### Calculated volume per atom, degree of spin polarisation near the Fermi level and maximum atomic spin moment of crystals that contain platinum

The table lists the volume per atom, degree of spin polarisation near the Fermi level and maximum atomic spin moment of 8 crystals that contain platinum, calculated with PBE in the unnamed code.

```json
[
  {"crystal": "NiCuAuPt", "structure": "Pmm2", "volume per atom (Å³)": 14.191, "degree of spin polarisation (%)": 58.1, "max. spin moment of an atom (μB)": 0.627},
  {"crystal": "Ni2Pd2Pt3", "structure": "R3m", "volume per atom (Å³)": 14.411, "degree of spin polarisation (%)": 46.3, "max. spin moment of an atom (μB)": 0.896},
  {"crystal": "CoPt", "structure": "R-3m", "volume per atom (Å³)": 13.646, "degree of spin polarisation (%)": 65.7, "max. spin moment of an atom (μB)": 1.952},
  {"crystal": "FeNi3PtRu3", "structure": "P-4m2", "volume per atom (Å³)": 12.712, "degree of spin polarisation (%)": 6.3, "max. spin moment of an atom (μB)": 2.418},
  {"crystal": "FeNi4Pt2", "structure": "R-3m", "volume per atom (Å³)": 12.759, "degree of spin polarisation (%)": 71.5, "max. spin moment of an atom (μB)": 2.906},
  {"crystal": "FeCoPt2", "structure": "F-43m", "volume per atom (Å³)": 14.157, "degree of spin polarisation (%)": 49.8, "max. spin moment of an atom (μB)": 3.040},
  {"crystal": "MnFe2Pt", "structure": "Pmm2", "volume per atom (Å³)": 13.429, "degree of spin polarisation (%)": 15.1, "max. spin moment of an atom (μB)": 3.335},
  {"crystal": "MnNi2Pt", "structure": "Pmm2", "volume per atom (Å³)": 12.704, "degree of spin polarisation (%)": 3.3, "max. spin moment of an atom (μB)": 3.432}
]
```

In most cases, the maximum atomic spin moment is smaller where the volume per atom is larger. FeCoPt2 runs against this: its volume per atom is larger than that of FeNi3PtRu3 (14.157 Å³ against 12.712 Å³), yet its maximum atomic spin moment is larger (3.040 μB against 2.418 μB). Similar volume per atom, different maximum atomic spin moment: NiCuAuPt with 14.191 Å³ and 0.627 μB, FeCoPt2 with 14.157 Å³ and 3.040 μB. Calculated volumes at PBE are usually a little above measured ones, so densities come out a little low.